**Crystals that contain lanthanum, calculated formation energy, density, mean nearest-neighbour distance and density of states near the Fermi level**

Below are formation energy, density, mean nearest-neighbour distance and density of states near the Fermi level of 15 crystals that contain lanthanum. All values come from WC calculations in SIESTA.

```
crystal	formation energy (eV/atom)	density (g/cm³)	mean nearest-neighbour distance (Å)	DOS within 0.2 eV of the Fermi level (states/eV per atom)
Ca2LaPC (P4mm)	-0.500	3.54	2.48	0.1
RbLaSn2S6 (P4/mmm)	-0.982	4.29	2.72	0.2
LaMnO3 (cubic perovskite)	-2.892	7.03	2.08	0.2
Ca2LaSiP (P4mm)	-0.376	2.94	2.78	0.2
LaH2 (fluorite)	-0.737	5.34	2.42	0.3
Ca2LaGeP (P4mm)	-0.484	3.39	2.79	0.3
LaRhGe3 (I4mm)	-0.785	7.74	2.59	0.3
La2NiSiS6 (P4/mmm)	-1.274	4.87	2.45	0.3
La3TiO6 (P-62m)	-3.173	4.62	2.13	0.4
BaLaSi4 (P2/m)	-0.550	4.71	2.65	0.5
La2TiBiO6 (P4/mmm)	-2.511	7.11	2.17	0.5
La2NiSiTe6 (P4/mmm)	-0.498	6.65	2.77	0.6
LaZn (CsCl type)	-0.205	6.78	3.19	1.0
Li2La (cubic Laves)	0.113	3.35	3.16	1.4
La2Sb (I4/mmm)	-0.911	6.91	3.29	1.4
```

Of the crystals listed, La2Sb has the largest mean nearest-neighbour distance (3.29 Å) and LaMnO3 the smallest mean nearest-neighbour distance (2.08 Å). Crystals with a higher formation energy mostly have a larger mean nearest-neighbour distance. Against this tendency, La2NiSiTe6 has a higher formation energy than La2Sb (-0.498 eV/atom against -0.911 eV/atom) and still a smaller mean nearest-neighbour distance (2.77 Å against 3.29 Å).